The density of states near the Fermi level, surface energy and mean nearest-neighbour distance given here for 7 films with (010) faces were obtained by calculation, with optB88-vdW as the method and SIESTA as the code.

```
crystal       crystal structure    film  DOS within 0.2 eV of the Fermi level (states/eV per atom)  surface energy (J/m²)  mean nearest-neighbour distance (Å)
BaN2(010)                  C2/c   6.5 Å                                                      0.607                  0.830                                 1.73
Ni2SiGe(010)             Pmn2_1  10.7 Å                                                      0.470                  1.843                                 2.35
CoNiCu(010)                Imm2   8.8 Å                                                      1.264                  2.423                                 2.45
TiMoSi2(010)             P2_1/m   9.9 Å                                                      0.679                  2.086                                 2.48
In2Pd(010)               I4/mmm   3.7 Å                                                      0.590                  0.712                                 2.81
CdAg2(010)                 Immm   8.3 Å                                                      0.366                  1.097                                 2.94
La2AuPt(010)               Amm2   5.9 Å                                                      0.815                  1.319                                 2.98
```

Looking at the mean nearest-neighbour distance column, La2AuPt(010) stands at the top with 2.98 Å, whereas BaN2(010), at 1.73 Å, has the smallest mean nearest-neighbour distance of the table. The surface energy gives little indication of the mean nearest-neighbour distance here, since the two do not follow each other in any clear way.